A look at formation energy, density and volume per atom in crystals that contain germanium

For 7 crystals that contain germanium, the formation energy, density and volume per atom listed here come from calculations with optB88-vdW, carried out in SIESTA.

```
crystal     structure  formation energy (eV/atom)  density (g/cm³)  volume per atom (Å³)
NiIrGe         Pmn2_1                     -0.1232           13.037                13.737
NiPdPt2Ge4       P2_1                     -0.3262           10.685                16.430
ZrHfGe2O8         I-4                     -2.8052            7.016                10.709
Co4Si3Ge         P2_1                     -0.3548            6.602                12.343
Zn2CdGeO4          Pm                     -1.5243            5.966                13.214
NaZnGe         P4/nmm                     -0.1757            4.425                20.141
NaMgGe         P4/nmm                     -0.2161            2.782                23.863
```

The highest formation energy in the table belongs to NiIrGe, at -0.1232 eV/atom, while ZrHfGe2O8 sits at the other end with -2.8052 eV/atom. Broadly speaking, a larger volume per atom goes hand in hand with a higher formation energy in this table. Not every crystal follows suit. Although NaMgGe exceeds NiIrGe in volume per atom, with 23.863 Å³ against 13.737 Å³, its formation energy of -0.2161 eV/atom is lower than that of NiIrGe, which is -0.1232 eV/atom.